Comparing crystals of space group Cm by minimum direct gaps

Using PBE0 in VASP, we calculated the minimum direct gaps of 13 crystals of space group Cm, and the results are collected in the table below. Before any of these values were calculated, the structures were relaxed using PBEsol. The mean atomic mass needs no calculation of this kind, as it follows from the formula alone.

```
crystal      mean atomic mass (u)  minimum direct gap (eV)
Ga5Sb2As3                    81.7                      1.5
YScGaN3                      40.9                      3.5
Ga7SbAs2P4                   63.1                      2.2
In7SbAs2P4                   85.7                      1.3
ScAlGaInO6                   35.2                      5.4
ScGaB2N4                     24.0                      4.2
Bi3SbTe3Se3                 136.8                      0.9
RbGeI2Br                     98.4                      2.1
YScAl4N6                     27.2                      4.8
ScAl4InN6                    29.3                      5.0
Li4VInO6                     24.1                      4.9
Al2AsP                       40.0                      3.1
Ba2SrTi3O9                   43.3                      4.5
```

As a loose trend, the minimum direct gap is smaller in those crystals whose mean atomic mass is higher. The trend is not without exceptions. The mean atomic mass of ScAlGaInO6 is higher than that of ScGaB2N4, 35.2 u compared with 24.0 u, but the minimum direct gap of ScAlGaInO6 is larger: 5.4 eV against 4.2 eV. A further exception comes from Ba2SrTi3O9 and Al2AsP. The mean atomic mass of Ba2SrTi3O9 is higher, 43.3 u compared with 40.0 u, but its minimum direct gap of 4.5 eV is larger than the 3.1 eV found for Al2AsP. Among the 4 crystals that contain antimony, the mean minimum direct gap comes to 1.5 eV, whereas the other crystals average 4.2 eV. The minimum direct gap spans the range from 0.9 eV for Bi3SbTe3Se3 to 5.4 eV for ScAlGaInO6.